**Band gaps of crystals that contain tellurium**

The rows hold 15 crystals that contain tellurium. Their band gaps are calculated values, obtained with LDA in FLEUR. The structures were relaxed beforehand with rev-vdW-DF2. Mean atomic masses follow from the formulas. They are not results of the calculations.

| crystal | band gap (eV) | mean atomic mass (u) |
|---|---|---|
| Sc4GeTe7 (P-3m1) | 0.35 | 95.5 |
| NbMo3Te5Se3 (P3m1) | 0.00 | 104.6 |
| AlSiTe (R-3m) | 0.81 | 60.9 |
| CoTe2 (Pnnm) | 0.00 | 104.7 |
| Mo4TeSe5S2 (P3m1) | 0.24 | 80.9 |
| WMoTeS3 (P3m1) | 0.53 | 83.9 |
| TiWMo2Te8 (P3m1) | 0.00 | 120.4 |
| SnPb2Te2Se (P3m1) | 0.29 | 144.5 |
| SnPb2TeSe2 (P3m1) | 0.15 | 136.4 |
| ReSnTe4 (P2/m) | 0.00 | 135.9 |
| YInGe2Te5 (P3m1) | 0.17 | 109.7 |
| TiReTe4 (P-6m2) | 0.00 | 124.1 |
| PbBi2Te4 (R-3m) | 0.40 | 162.2 |
| VMoTe4 (P-6m2) | 0.00 | 109.5 |
| ReSnTe2S2 (P-6m2) | 0.00 | 104.0 |

Averaged over the 3 crystals that contain rhenium, the band gap is 0.00 eV. Over all other crystals it is 0.24 eV. Mean atomic mass and band gap show no clear relation in this table.